# Table of maximum gap near the Fermi level and maximum atomic spin moment for point defects in crystals that contain oxygen

Below are 12 point defects in crystals that contain oxygen. For each one, VASP calculations at the SCAN level give the maximum gap near the Fermi level and maximum atomic spin moment shown. The structures come from an earlier relaxation with PBEsol, not with the method used here.

```
crystal    crystal structure                                          defect  max. gap near the Fermi level (eV)  max. spin moment of an atom (μB)
SiO2                P4_12_12                       B-doped, cell of 24 atoms                                5.80                               0.2
SrTiO3                I4/mcm                                        16.7% Br                                3.39                               0.5
MgO                rock salt                F interstitial, cell of 33 atoms                                3.09                               0.6
ZrHfO4                 P-4m2  12.5% N, −1% biaxial strain in the (001) plane                                2.97                               0.5
Sr2HfTiO6               I4/m                    Hf vacancy, cell of 39 atoms                                2.75                               0.4
ScGaBi2O6                 R3                      Pb-doped, cell of 40 atoms                                2.75                               0.2
ScTaO4                    Pc                    Ta vacancy, cell of 23 atoms                                2.35                               0.8
NaSbO3                   R-3                    Sb vacancy, cell of 39 atoms                                1.53                               0.6
Zr3HfO8                 Amm2                                         12.5% N                                1.40                               0.6
Co3O4                  Fd-3m                      Ni-doped, cell of 28 atoms                                0.88                               2.6
NaFeO2                  C2/m                    Na vacancy, cell of 31 atoms                                0.69                               4.1
VSeO4                 P2_1/c                                        6.25% Cl                                0.42                               1.4
```

The maximum gap near the Fermi level is largest for B-doped SiO2, at 5.80 eV, and smallest for VSeO4 with 6.25% Cl, at 0.42 eV. Sort the table by maximum atomic spin moment, and the maximum gap near the Fermi level mostly decreases along it. SrTiO3 with 16.7% Br does not fit this tendency: its maximum atomic spin moment is larger than that of Pb-doped ScGaBi2O6 (0.5 μB against 0.2 μB), yet its maximum gap near the Fermi level is larger, 3.39 eV against 2.75 eV. The F interstitial in MgO likewise departs from the pattern when you set it beside the Hf vacancy in Sr2HfTiO6. Its maximum atomic spin moment is larger (0.6 μB versus 0.4 μB), but its maximum gap near the Fermi level is larger, with 3.09 eV against 2.75 eV.